The following table holds calculated density and elastic constant C12 for 14 crystals of space group R-3m. UPET was used with PET-OMat-S for all of them.

<table>
<tr><th>crystal</th><th>density (g/cm³)</th><th>C12 (GPa)</th></tr>
<tr><td>GeB4</td><td>4.02</td><td>100</td></tr>
<tr><td>Ge4SnSe3S2</td><td>5.22</td><td>27</td></tr>
<tr><td>InAgSeS</td><td>6.40</td><td>48</td></tr>
<tr><td>Sn2PN</td><td>6.54</td><td>76</td></tr>
<tr><td>Al2Cu2Ag</td><td>6.59</td><td>99</td></tr>
<tr><td>CoIrSi4</td><td>7.06</td><td>111</td></tr>
<tr><td>HfVO4</td><td>8.04</td><td>157</td></tr>
<tr><td>Sc4Ga2PtIr</td><td>8.06</td><td>85</td></tr>
<tr><td>ZnFe2Co4Si</td><td>8.09</td><td>142</td></tr>
<tr><td>FeCo2Pd4</td><td>10.30</td><td>123</td></tr>
<tr><td>Fe4Ni2Pt</td><td>10.31</td><td>144</td></tr>
<tr><td>HfTa2Nb2N5</td><td>11.93</td><td>211</td></tr>
<tr><td>TaAlW2Mo4</td><td>12.43</td><td>176</td></tr>
<tr><td>Ta2W4Mo</td><td>17.04</td><td>190</td></tr>
</table>

The density and the elastic constant C12 tend to rise together. There may be exceptions. Compare Sn2PN with GeB4. Sn2PN has a density of 6.54 g/cm³, GeB4 one of 4.02 g/cm³. Still, Sn2PN has a lower elastic constant C12, with 76 GPa against 100 GPa. FeCo2Pd4 and HfVO4 are another exception. FeCo2Pd4 has the higher density, with 10.30 g/cm³ against 8.04 g/cm³. Yet its elastic constant C12 of 123 GPa is lower than that of HfVO4, which is 157 GPa.